For each of 11 crystals that contain aluminium, the table gives the Debye temperature, Young's modulus, longitudinal speed of sound and density as calculated with MACE-MPA-0 in MACE.

| crystal | elastic Debye temperature (K) | Young's modulus (GPa) | longitudinal speed of sound (km/s) | density (g/cm³) |
|---|---|---|---|---|
| Al2Ga6As7P (Cm) | 324.2 | 91.73 | 5.09 | 4.6 |
| AlGaO3 (cubic perovskite) | 600.2 | 186.96 | 7.26 | 4.7 |
| AlGa3Sb3As (Cm) | 251.0 | 67.53 | 4.16 | 5.0 |
| Ti3Al2MoN2 (P3m1) | 654.4 | 276.12 | 8.01 | 5.1 |
| AlGa2In2Sb5 (Cm) | 214.8 | 56.69 | 3.80 | 5.2 |
| AlInSe3 (R3c) | 232.3 | 57.09 | 4.08 | 5.4 |
| Al3B3Bi2SbAs3 (Cm) | 276.2 | 78.31 | 4.41 | 5.6 |
| MnAlNiSi (F-43m) | 470.9 | 162.84 | 6.07 | 6.1 |
| AlIn5WO12 (P1) | 426.7 | 160.48 | 5.85 | 6.9 |
| AlIn2Fe3Co6 (Immm) | 428.3 | 200.40 | 5.82 | 8.4 |
| Al2Ni12BiSb (Fmm2) | 358.4 | 151.11 | 5.11 | 9.2 |

Of the crystals listed, Al2Ni12BiSb has the highest density (9.2 g/cm³) and Al2Ga6As7P the lowest density (4.6 g/cm³). In this table the density and the Young's modulus show no clear relation. The density of Ti3Al2MoN2, 5.1 g/cm³, is close to that of AlGa2In2Sb5, 5.2 g/cm³. Their Young's moduli, however, are 276.12 GPa and 56.69 GPa. Of the crystals listed, 4 contain gallium. Their mean density is 4.9 g/cm³, compared with 6.7 g/cm³ for the others.

The calculations do not indicate whether all the crystals can be prepared, and some have so far existed only on paper.